# Table of mean nearest-neighbour distance and density across crystals with the cubic perovskite structure

This memo covers 9 crystals with the cubic perovskite structure. Their mean nearest-neighbour distance and density come from SevenNet-0 calculations run in SevenNet 0.13.0 and are given in the table that follows. The mean atomic mass is listed for reference only. It is taken from the formula and was not calculated.

```
crystal  mean atomic mass (u)  mean nearest-neighbour distance (Å)  density (g/cm³)
KMnF3                    30.2                                 2.31              3.2
CaZrO3                   35.9                                 2.25              4.1
NdAlO3                   43.8                                 2.04              6.8
MgTaO3                   50.7                                 2.17              6.5
NdCuO3                   51.2                                 2.08              7.5
RbCdCl3                  60.8                                 2.87              3.4
RbCdBr3                  87.5                                 3.02              4.2
CsPbCl3                  89.3                                 3.11              3.9
RbSnI3                  117.0                                 3.38              4.0
```

Sorting by mean atomic mass and by mean nearest-neighbour distance gives broadly similar orders, since crystals with a higher mean atomic mass tend to have a larger mean nearest-neighbour distance. NdCuO3 and KMnF3 go against this tendency. The mean atomic mass of NdCuO3 (51.2 u) is higher than that of KMnF3 (30.2 u), yet its mean nearest-neighbour distance (2.08 Å) is smaller than the mean nearest-neighbour distance of KMnF3 (2.31 Å). The mean nearest-neighbour distance spans a range from 2.04 Å for NdAlO3 up to 3.38 Å for RbSnI3.